Calculations with GFN1-xTB in tblite supplied the shear modulus and lattice parameter a shown for the 9 crystals with the rock-salt structure in this table.

```
crystal	shear modulus (GPa)	a (Å)
AgBr	10.84	5.8584
AgCl	8.93	5.5800
SiGe	42.27	5.2806
CuCl	25.37	5.1163
BeSe	86.49	4.9326
BAs	82.25	4.5136
TiC	140.65	4.2797
VC	115.40	4.1228
BN	288.51	3.5224
```

The lattice parameter a and the shear modulus largely move against each other, and a lower shear modulus is found mostly among the crystals whose lattice parameter a is larger. Not every pair follows it, however. For AgBr the lattice parameter a is 5.8584 Å and for AgCl it is 5.5800 Å, so AgBr has the larger lattice parameter a, but its shear modulus of 10.84 GPa is higher than the 8.93 GPa found for AgCl. The shear modulus ranges from 8.93 GPa for AgCl to 288.51 GPa for BN.